**Crystals of two elements, calculated Fermi velocity, density of states near the Fermi level and density**

This entry records Fermi velocity, density of states near the Fermi level and density for 10 crystals of two elements. None of the values are measured: each comes from a PBE calculation in Quantum ESPRESSO.

```
crystal             mean Fermi velocity (×10⁵ m/s)  DOS within 0.2 eV of the Fermi level (states/eV per atom)  density (g/cm³)
Mg3Al (Cu3Au type)                            10.1                                                        0.4              2.0
SiC (WC type)                                 10.6                                                        0.3              3.7
NaBi (P4/mmm)                                 10.5                                                        0.4              6.6
AlPb (R-3m)                                   12.3                                                        0.5              7.6
BiS (rock salt)                                8.1                                                        0.8              7.6
FeNi (I4_1/amd)                                2.7                                                        1.0              8.4
CdCu2 (I4/mmm)                                11.1                                                        0.3              9.0
NbW (Imma)                                     6.6                                                        0.6             13.5
AgAu (R-3m)                                   12.9                                                        0.3             14.2
HfPt (Cmcm)                                    4.2                                                        0.5             16.4
```

For density, the extremes are HfPt at 16.4 g/cm³ and Mg3Al at 2.0 g/cm³, the former being the highest and the latter the lowest in the set. Density and Fermi velocity do not appear to be connected in any clear way across these crystals.

Volumes from PBE tend to be a little too large, which makes the densities a little too low.